**Computed formation energy, mean nearest-neighbour distance and band gap of crystals that contain yttrium**

Gathered in the table are 10 crystals that contain yttrium, together with their formation energy, mean nearest-neighbour distance and band gap as calculated with VASP 6.6.1 using r2SCAN. Only the mean atomic mass is independent of the calculations, being determined by the formula alone.

| crystal | structure | formation energy (eV/atom) | mean nearest-neighbour distance (Å) | mean atomic mass (u) | band gap (eV) |
|---|---|---|---|---|---|
| Lu2Y3AlO9 | P31m | -3.75 | 2.059 | 53 | 4.98 |
| LaYTaNbO8 | P2 | -3.53 | 1.988 | 52 | 3.97 |
| Na3CaYS4 | P-43m | -1.58 | 2.698 | 36 | 3.41 |
| YAlO3 | Cm | -3.38 | 1.937 | 33 | 2.82 |
| Y3AlN4 | R-3m | -1.71 | 2.334 | 44 | 0.78 |
| YPbPS | P4/mmm | -1.24 | 2.901 | 90 | 0.00 |
| Y4As2O3 | P-6m2 | -2.64 | 2.448 | 61 | 0.00 |
| YNi2B2C | I4/mmm | -0.59 | 1.855 | 40 | 0.00 |
| YNi3 | R-3m | -0.36 | 2.530 | 66 | 0.00 |
| KYNb2O6 | P4/mmm | -2.92 | 2.149 | 41 | 0.00 |

Averaged over the 3 crystals that contain aluminium, the band gap is 2.86 eV, while the other crystals average 1.05 eV. The data suggest that the formation energy is generally lower in crystals whose band gap is larger. One pair that goes against it is Na3CaYS4 and KYNb2O6. Although Na3CaYS4 has the larger band gap, 3.41 eV compared with 0.00 eV, its formation energy of -1.58 eV/atom is higher than the -2.92 eV/atom of KYNb2O6.